For 7 crystals of three elements, the volume per atom and density were calculated with PBEsol in VASP. The results are given in the following table. The mean atomic mass is not a calculated result. It follows directly from the chemical formula.

```
crystal           mean atomic mass (u)  volume per atom (Å³)  density (g/cm³)
K2ZnI4 (P4/mmm)                   93.0                 42.45             3.64
Rb2MoF6 (Fm-3m)                   42.3                 17.81             3.95
NaHI (P4/nmm)                     50.3                 20.92             3.99
GaAl3N4 (P4/mmm)                  25.8                  8.57             5.01
La2Ni2I (P-6m2)                  104.4                 24.88             6.97
SnPb3Se4 (Pm-3m)                 132.0                 27.92             7.85
Pb2TeS (R-3m)                    143.5                 29.32             8.13
```

The largest volume per atom in the table belongs to K2ZnI4 (42.45 Å³). The smallest belongs to GaAl3N4 (8.57 Å³). In general, crystals with a higher mean atomic mass also have a larger volume per atom, although the relation is not strict. One exception is SnPb3Se4, compared with K2ZnI4. Although the mean atomic mass of SnPb3Se4 is higher (132.0 u against 93.0 u), its volume per atom (27.92 Å³) is smaller than that of K2ZnI4 (42.45 Å³).